### Point defects in crystals that contain selenium: maximum gap near the Fermi level and distance to the site's neighbours

All values in the table are calculated. They cover the maximum gap near the Fermi level and distance to the site's neighbours of 9 point defects in crystals that contain selenium and come from PBE+D3(BJ) runs in CP2K 2026.2.

| crystal | crystal structure | defect | max. gap near the Fermi level (eV) | mean distance to neighbours (Å) |
|---|---|---|---|---|
| Bi2TeSe2 | R-3m | 25% As | 0.4 | 2.8328 |
| Sb2Te2Se | – | 12.5% As, sheet | 0.8 | 2.9942 |
| InSb3Te3Se3 | R3m | 16.7% Sn | 0.3 | 2.9481 |
| BiSbSe3 | Pnma | 25% Sn | 0.6 | 3.0130 |
| BiSbTeSe2 | – | I-doped, sheet, cell of 20 atoms | 0.9 | 3.2350 |
| In2CdSe4 | Aem2 | 12.5% Sn | 0.5 | 2.7241 |
| Se | P3_121 | I-doped, cell of 27 atoms | 0.3 | 2.8737 |
| Sn3SeS5 | P3m1 | Br-doped, cell of 36 atoms | 0.6 | 2.8889 |
| GaInTeSe | R3m | 25% Si | 0.2 | 2.6664 |

At the top end, I-doped BiSbTeSe2 reaches a maximum gap near the Fermi level of 0.9 eV, and at the bottom end GaInTeSe with 25% Si has 0.2 eV. On the whole, the distance to the site's neighbours is larger where the maximum gap near the Fermi level is larger. One exception is In2CdSe4 with 12.5% Sn, whose maximum gap near the Fermi level of 0.5 eV is larger than the 0.3 eV of InSb3Te3Se3 with 16.7% Sn, whilst its distance to the site's neighbours, 2.7241 Å, is smaller than 2.9481 Å. Of the crystals listed, 3 contain indium. Their mean maximum gap near the Fermi level is 0.3 eV, compared with 0.6 eV for the rest.